### Computed maximum gap near the Fermi level and maximum atomic spin moment across point defects in crystals that contain chlorine

For this exercise we computed the maximum gap near the Fermi level and maximum atomic spin moment of 7 point defects in crystals that contain chlorine with r2SCAN, using the unnamed plane-wave code, and collected the results in the following table. All calculations start from structures that were relaxed with PBEsol in a previous step.

```
crystal	crystal structure	defect	max. gap near the Fermi level (eV)	max. spin moment of an atom (μB)
Cd2H2BrClO2	P3m1	11.1% S	1.78	0.450
Sr2CrClO4	Pbcm	Br-doped, cell of 32 atoms	1.97	0.746
Cs2AlAgCl6	Fm-3m	Cs vacancy, cell of 39 atoms	2.85	0.118
K3I2Cl	C2/m	Cl vacancy, +2.4% biaxial strain in the (11-20) plane, cell of 23 atoms	3.07	0.015
Cs3Rb3IBr2Cl3	Cmm2	Cl vacancy (next to 2 Br, 4 Cl, 4 Cs and 4 Rb), cell of 35 atoms	3.63	0.020
K4Br3Cl	Im-3m	Br vacancy, cell of 31 atoms	3.94	0.015
KClO3	P2_1/m	K vacancy, cell of 39 atoms	5.84	0.054
```

As a rule, though not without exceptions, the crystals whose maximum gap near the Fermi level is larger are those whose maximum atomic spin moment is smaller. Not every pair follows the trend. Compare the K vacancy in KClO3 and the Cl vacancy in K3I2Cl: the maximum gap near the Fermi level is 5.84 eV for the K vacancy in KClO3 and 3.07 eV for the Cl vacancy in K3I2Cl, while the maximum atomic spin moment is 0.054 μB and 0.015 μB, so here the maximum atomic spin moment is larger for the crystal whose maximum gap near the Fermi level is larger.